Listed here are 9 crystals that contain germanium together with their formation energy and mean nearest-neighbour distance, as calculated in VASP at the PBEsol+SOC level. Mean atomic masses are taken from the chemical formula rather than from the calculations.

| crystal | formation energy (eV/atom) | mean atomic mass (u) | mean nearest-neighbour distance (Å) |
|---|---|---|---|
| SiGe3 (P-3m1) | 0.020 | 61 | 2.413 |
| SiGe3 (P-4m2) | 0.016 | 61 | 2.427 |
| Ge3Pb (P-4m2) | 0.198 | 106 | 2.568 |
| Si4Ge3Sn3 (Imm2) | 0.108 | 69 | 2.486 |
| SiGe (zinc blende) | 0.026 | 50 | 2.408 |
| GeSn (zinc blende) | 0.025 | 96 | 2.655 |
| Ge3Sn (P-4m2) | 0.038 | 84 | 2.535 |
| Ge3Sn (P-3m1) | 0.050 | 84 | 2.511 |
| TaGe (zinc blende) | 1.095 | 127 | 2.510 |

TaGe has the highest formation energy in the table, at 1.095 eV/atom, while SiGe3 (P-4m2) has the lowest, at 0.016 eV/atom. On the whole, the formation energy tends to be higher where the mean atomic mass is higher. The tendency does not hold for GeSn and Si4Ge3Sn3. Although GeSn has a higher mean atomic mass (96 u, against 69 u for Si4Ge3Sn3), its formation energy of 0.025 eV/atom is lower than the 0.108 eV/atom of Si4Ge3Sn3.